## Calculated volume per atom, Young's modulus and Poisson's ratio of crystals that contain nickel

We calculated the volume per atom, Young's modulus and Poisson's ratio of 6 crystals that contain nickel with AM05, using VASP 6.6.1, and the results are listed below.

| crystal | volume per atom (Å³) | Young's modulus (GPa) | Poisson's ratio |
|---|---|---|---|
| NiSi2 (I4/mmm) | 12.333 | 59 | 0.44 |
| NiAu3 (Cu3Au type) | 15.306 | 94 | 0.41 |
| Zn2NiCu (Pmmm) | 11.908 | 135 | 0.35 |
| ThNiSn (half-Heusler) | 22.823 | 136 | 0.29 |
| MnNi3 (Cu3Au type) | 10.718 | 274 | 0.27 |
| Al2NiRu (P4/mmm) | 12.518 | 280 | 0.26 |

ThNiSn comes out on top in volume per atom, at 22.823 Å³, while MnNi3 sits at the bottom with 10.718 Å³. We do not see any clear link between Young's modulus and volume per atom for these crystals. Zn2NiCu and ThNiSn have nearly the same Young's modulus (135 GPa and 136 GPa), but their volume per atom differs clearly: 11.908 Å³ against 22.823 Å³.